Germanium vacancies in crystals that contain germanium: maximum shift of a host atom, defect formation energy and outward shift of the neighbours

The following 10 germanium vacancies in crystals that contain germanium were calculated with MACE-MPA-0 in MACE, and the table gives their maximum shift of a host atom, defect formation energy and outward shift of the neighbours.

```
crystal    crystal structure                                                defect  max. shift of a host atom (Å)  defect formation energy (eV)  mean outward shift of neighbours (Å)
SiGe3O8                 Immm            Ge vacancy (site 2 of 2), cell of 35 atoms                            0.1                         10.58                                   0.1
PdGe                    Pnma                          Ge vacancy, cell of 31 atoms                            0.1                          1.27                                   0.0
IrGeP                 Pmn2_1                          Ge vacancy, cell of 23 atoms                            0.1                          2.25                                   0.0
MoGe2                   Pnma           Ge vacancy (10-fold site), cell of 23 atoms                            0.2                          1.79                                   0.0
MgGa2GeN4                I-4                          Ge vacancy, cell of 39 atoms                            0.2                          8.42                                   0.2
ZnGeN2                  R-3m                          Ge vacancy, cell of 27 atoms                            0.3                          2.48                                   0.3
Si3Ge                 P2_1/m  Ge vacancy (next to 3 Ge and 1 Si), cell of 31 atoms                            0.4                          2.18                                  −0.3
Si2Ge                   C2/m  Ge vacancy (next to 3 Ge and 1 Si), cell of 71 atoms                            0.4                          2.15                                  −0.3
Si11Ge3                  R3m           Ge vacancy (next to 4 Ge), cell of 41 atoms                            0.4                          1.69                                  −0.4
SiGe                      Cm            Ge vacancy (site 3 of 3), cell of 31 atoms                            0.4                          2.46                                  −0.3
```

The outward shift of the neighbours ranges from −0.4 Å for the Ge vacancy in Si11Ge3 to 0.3 Å for the Ge vacancy in ZnGeN2. Crystals with a larger maximum shift of a host atom tend to have a smaller outward shift of the neighbours, though not in every case. The tendency does not hold for the Ge vacancy in ZnGeN2 compared with the Ge vacancy in PdGe. With a larger maximum shift of a host atom (0.3 Å, against 0.1 Å for the Ge vacancy in PdGe), the Ge vacancy in ZnGeN2 has a larger outward shift of the neighbours, 0.3 Å against 0.0 Å. The mean outward shift of the neighbours is −0.2 Å over the 5 crystals that contain silicon and 0.1 Å over all other entries.

Only neutral defects are considered. Atoms are exchanged with the pure elements.